Calculated values only: bulk modulus, density and longitudinal speed of sound of 8 crystals that contain hafnium, obtained with the unnamed code at the PBE level. Measured volumes are usually slightly smaller than those from PBE. Densities from it are thus slightly too low. Some of these crystals exist only on paper. Calculations like these cannot say which ones can be made.

```
crystal	bulk modulus (GPa)	density (g/cm³)	longitudinal speed of sound (km/s)
Zr2HfN3 (P2/m)	253.1	9.287	6.97
Sr2HfNbO6 (P4/mmm)	165.5	6.505	6.57
La4Zr3HfO14 (R-3m)	157.8	6.403	6.49
Hf2CN (P4/mmm)	250.9	13.068	6.20
Ba2SrHf3O9 (P4/mmm)	156.2	7.853	6.03
ZrHf2SnO8 (Cm)	168.1	6.679	5.83
HfZn2SnO6 (R3)	123.0	7.335	5.52
Hf2SiC (P4/mmm)	154.5	10.368	5.22
```

Between HfZn2SnO6 (123.0 GPa) and Zr2HfN3 (253.1 GPa) lies the whole spread of bulk modulus in this table. Crystals with a higher longitudinal speed of sound mostly have a higher bulk modulus as well, though not in every case. Not every pair fits. Sr2HfNbO6 has 6.57 km/s for the longitudinal speed of sound and Hf2CN has 6.20 km/s, but the bulk modulus of Sr2HfNbO6 (165.5 GPa) is lower than that of Hf2CN (250.9 GPa). Splitting the table, the 5 crystals that contain oxygen give a mean bulk modulus of 154.1 GPa, and the remaining ones 219.5 GPa.